The table lists bulk modulus, minimum optical phonon frequency and longitudinal speed of sound for 6 crystals of three elements, all calculated with r2SCAN+D3(BJ) in GPAW.

```
crystal  structure  bulk modulus (GPa)  min. optical phonon at Γ (cm⁻¹)  longitudinal speed of sound (km/s)
GaBP2        P-4m2              123.14                            175.4                                 8.0
LiInS2       I-42d               42.73                             86.1                                 4.4
KNaTe       P4/nmm               19.62                             61.4                                 3.3
LiPSe2        C2/m               24.44                             53.9                                 3.5
Zn4TeS3       P3m1               71.37                             41.0                                 4.9
ZnHgS2      P6_3mc               68.32                             24.2                                 4.0
```

The longitudinal speed of sound and the bulk modulus tend to rise together: a crystal whose longitudinal speed of sound is higher usually has a higher bulk modulus. LiInS2 runs against this: its longitudinal speed of sound is higher than that of ZnHgS2 (4.4 km/s against 4.0 km/s), yet its bulk modulus, 42.73 GPa, is lower than the 68.32 GPa of ZnHgS2. Looking at the longitudinal speed of sound alone, the range runs from 3.3 km/s for KNaTe to 8.0 km/s for GaBP2.